Calculated formation energy and mean nearest-neighbour distance of crystals of space group Fm-3m that contain oxygen

Listed below are the formation energy and mean nearest-neighbour distance of 10 crystals of space group Fm-3m that contain oxygen. All values are calculated, with HSE06 as the method and the unnamed code as the program.

```
crystal    formation energy (eV/atom)  mean nearest-neighbour distance (Å)
BaSrGe2O6                     -2.1901                               2.0852
Ba2LiRuO6                     -1.7716                               2.0896
Ca2ScRuO6                     -2.4848                               2.0939
Sr2TiRuO6                     -2.5730                               2.1058
Sr2ScRuO6                     -2.5805                               2.1160
Ba2ZnWO6                      -2.5007                               2.1315
KBaTi2O6                      -2.7067                               2.1391
Ba2TaAsO6                     -2.4948                               2.1917
Ba2TaInO6                     -2.7725                               2.1920
Ba2ZrTaO6                     -3.1728                               2.2104
```

Of the crystals in the table, Ba2ZrTaO6 has the largest mean nearest-neighbour distance, at 2.2104 Å, and BaSrGe2O6 the smallest, at 2.0852 Å. Where the mean nearest-neighbour distance is larger, the formation energy is usually lower. Ba2TaAsO6 and Sr2ScRuO6 form an exception: the larger mean nearest-neighbour distance belongs to Ba2TaAsO6 (2.1917 Å, compared with 2.1160 Å), whereas its formation energy (-2.4948 eV/atom) is higher than that of Sr2ScRuO6 (-2.5805 eV/atom).